# Computed values of ionisation energy, electron affinity and minimum direct gap in films that contain germanium

Each row of the table is one of 7 films that contain germanium. The columns hold ionisation energy, electron affinity and minimum direct gap. These were obtained from calculations with LAK in VASP. The calculations start from structures that had already been relaxed with LDA.

| crystal | crystal structure | film | ionisation energy (eV) | electron affinity (eV) | minimum direct gap (eV) |
|---|---|---|---|---|---|
| GeO2(101) | – | 7 Å, O at the surface | 7.92 | 6.00 | 1.923 |
| Ge2Pb5Se7(110) | – | 15 Å, Ge at the surface | 5.12 | 4.95 | 0.372 |
| Ge3S2O4(101) | – | 7 Å, S at the surface | 6.59 | 4.88 | 1.711 |
| ZnGeAs2(110) | – | 8 Å, As at the surface | 5.15 | 4.52 | 1.169 |
| Ge3Se2O4(101) | – | 7 Å, Se at the surface | 5.49 | 4.33 | 1.271 |
| Zn2Ge2BiAs3(110) | – | 8 Å, Bi at the surface | 4.45 | 4.15 | 0.800 |
| Cs2GeCl6(111) | Fm-3m | 11.4 Å | 6.97 | 4.02 | 2.952 |

The ionisation energy ranges from 4.45 eV for Zn2Ge2BiAs3(110) to 7.92 eV for GeO2(101). The ionisation energy and the minimum direct gap mostly rise together. Where the ionisation energy is higher, the minimum direct gap is usually larger too. GeO2(101) and Cs2GeCl6(111) are an example of an exception. Although the ionisation energy of GeO2(101) is higher, at 7.92 eV against 6.97 eV, its minimum direct gap is smaller, at 1.923 eV against 2.952 eV. The mean ionisation energy is 6.67 eV for the 3 crystals that contain oxygen and 5.42 eV for all others.